Computed maximum atomic spin moment and maximum gap near the Fermi level of nitrogen interstitials in crystals that contain nitrogen

This table holds the maximum atomic spin moment and maximum gap near the Fermi level that I calculated for 7 nitrogen interstitials in crystals that contain nitrogen. The calculations were done with PBE in GPAW 26.7.0.

```
crystal,crystal structure,defect,max. spin moment of an atom (μB),max. gap near the Fermi level (eV)
Sc4InN5,Immm,"N interstitial, cell of 31 atoms",0.12,0.32
Si3N4,I-43d,"N interstitial, cell of 29 atoms",0.17,1.63
YN,zinc blende,"N interstitial, cell of 33 atoms",0.13,1.25
Si2GeN4,I-42d,"N interstitial, cell of 29 atoms",0.18,1.15
AlN,zinc blende,"N interstitial, cell of 55 atoms",0.24,1.09
SiGe5N8,I-4,"N interstitial, cell of 29 atoms",0.18,0.23
Si5GeN8,Pm,"N interstitial, cell of 43 atoms",0.16,1.66
```

I find the largest maximum gap near the Fermi level for the N interstitial in Si5GeN8 (1.66 eV) and the smallest for the N interstitial in SiGe5N8 (0.23 eV). Within this set, the maximum atomic spin moment does not follow the maximum gap near the Fermi level in any recognizable manner.